### Results for point defects in crystals that contain silicon: change in volume per atom, distance to the site's neighbours and maximum gap near the Fermi level

We calculated the change in volume per atom, distance to the site's neighbours and maximum gap near the Fermi level of 8 point defects in crystals that contain silicon with r2SCAN+rVV10, using the unnamed code, and collected the results in this table.

```json
[
  {"crystal": "Si3N4", "crystal structure": "P6_3/m", "defect": "Pt-doped, cell of 42 atoms", "change in volume (%)": 1.4, "mean distance to neighbours (Å)": 1.999, "max. gap near the Fermi level (eV)": 2.251},
  {"crystal": "TiSiC2", "crystal structure": "R3m", "defect": "Sc-doped, −1% biaxial strain in the (0001) plane, cell of 64 atoms", "change in volume (%)": 0.4, "mean distance to neighbours (Å)": 2.139, "max. gap near the Fermi level (eV)": 1.453},
  {"crystal": "CdSiN2", "crystal structure": "Pna2_1", "defect": "P-doped, cell of 32 atoms", "change in volume (%)": 4.2, "mean distance to neighbours (Å)": 2.157, "max. gap near the Fermi level (eV)": 1.427},
  {"crystal": "SiSn6O8", "crystal structure": "F-43m", "defect": "Pb-doped, cell of 30 atoms", "change in volume (%)": 0.5, "mean distance to neighbours (Å)": 2.225, "max. gap near the Fermi level (eV)": 1.453},
  {"crystal": "GaCuSiO4", "crystal structure": "Cc", "defect": "Pb-doped, cell of 42 atoms", "change in volume (%)": 3.9, "mean distance to neighbours (Å)": 2.362, "max. gap near the Fermi level (eV)": 0.802},
  {"crystal": "Si2Ge", "crystal structure": "P-3m1", "defect": "Ga-doped, −1.2% biaxial strain in the (0001) plane, cell of 54 atoms", "change in volume (%)": 0.2, "mean distance to neighbours (Å)": 2.374, "max. gap near the Fermi level (eV)": 0.456},
  {"crystal": "BaSi2", "crystal structure": "Pnma", "defect": "Ni-doped, cell of 24 atoms", "change in volume (%)": -1.4, "mean distance to neighbours (Å)": 2.378, "max. gap near the Fermi level (eV)": 0.280},
  {"crystal": "Si4GeSn", "crystal structure": "P3m1", "defect": "Al-doped, cell of 24 atoms", "change in volume (%)": 0.8, "mean distance to neighbours (Å)": 2.443, "max. gap near the Fermi level (eV)": 0.395}
]
```

The maximum gap near the Fermi level and the distance to the site's neighbours mostly move in opposite directions, so a larger maximum gap near the Fermi level usually means a smaller distance to the site's neighbours. Pb-doped SiSn6O8 doesn't follow this tendency: its maximum gap near the Fermi level is larger than that of P-doped CdSiN2 (1.453 eV against 1.427 eV), yet its distance to the site's neighbours is larger (2.225 Å against 2.157 Å). The largest maximum gap near the Fermi level in the table belongs to Pt-doped Si3N4, at 2.251 eV, and the smallest maximum gap near the Fermi level belongs to Ni-doped BaSi2, at 0.280 eV.